### Comparing volume per atom, effective hole mass and effective electron mass in crystals that contain magnesium

The table below collects the volume per atom, effective hole mass and effective electron mass for 10 crystals that contain magnesium, computed with LDA in SIESTA 5.4.2. Because LDA usually gives volumes slightly smaller than measured, the densities it gives are slightly too high.

```
crystal,structure,volume per atom (Å³),hole mass (mₑ),electron mass (mₑ)
MgGeO3,C2/c,10.690,1.9,0.351
MgZn3O4,Cc,11.419,0.7,0.223
MgPbF4,P4/mmm,12.942,1.8,0.866
Mg2ZnCdS4,Cm,21.891,0.5,0.190
MgS,P6_3mc,22.409,0.7,0.246
MgSe,wurtzite,25.848,0.5,0.186
Mg2Cd2TeSeS2,Amm2,26.237,0.4,0.154
Mg5HgTe3S3,P3m1,27.685,0.4,0.166
Mg2PI,P3m1,28.989,0.4,0.186
Mg3Zn3Te5Se,P3m1,29.421,0.3,0.179
```

If we look down the volume per atom column, Mg3Zn3Te5Se has the largest volume per atom, 29.421 Å³, while MgGeO3 has the smallest volume per atom, 10.690 Å³. Most of the time, the crystal with the larger effective hole mass is the one with the smaller volume per atom.

One exception is MgPbF4 against MgZn3O4: MgPbF4 has the larger effective hole mass (1.8 mₑ against 0.7 mₑ), yet its volume per atom is larger, 12.942 Å³ against 11.419 Å³. The 3 crystals that contain tellurium have a mean volume per atom of 27.781 Å³, and the rest a mean of 19.170 Å³.